Below are the volume per atom and band gap of 16 crystals that contain oxygen, all calculated with PBEsol using VASP. Band gaps calculated with PBEsol are usually smaller than measured ones.

```
crystal             volume per atom (Å³)  band gap (eV)
TiSnO4 (P312)                     24.699           3.35
Nb4Sb2O (P-6m2)                   18.265           0.00
Ba2LaAg5O6 (C2/m)                 16.656           0.91
Na2Li2VInO6 (Cm)                  14.363           2.54
InCuSn2O6 (Amm2)                  13.535           0.00
Y7InO12 (Pm)                      13.346           2.90
MoSe2O9 (Cmmm)                    13.097           0.00
Sr2ScAsO6 (P4/mmm)                12.238           0.00
ZrHf2SiO8 (I-4m2)                 11.919           4.09
BaGa2SnO6 (R32)                   11.813           0.00
AlGaAg2O4 (R-3m)                  11.438           1.04
CuO (zinc blende)                 11.062           0.00
IrWO4 (P-42_1m)                   11.042           0.00
Li4TaNb3O12 (R3)                  10.507           3.44
IrRu3O8 (P2/m)                    10.367           0.00
AuBO2 (P3m1)                       9.741           0.00
```

Across the table, the band gap and the volume per atom vary without a clear pattern between them. In this set, TiSnO4 has the largest volume per atom and AuBO2 the smallest volume per atom, with values of 24.699 Å³ and 9.741 Å³. The mean volume per atom is 16.682 Å³ for the 3 crystals that contain tin and 12.619 Å³ for all other crystals in the table.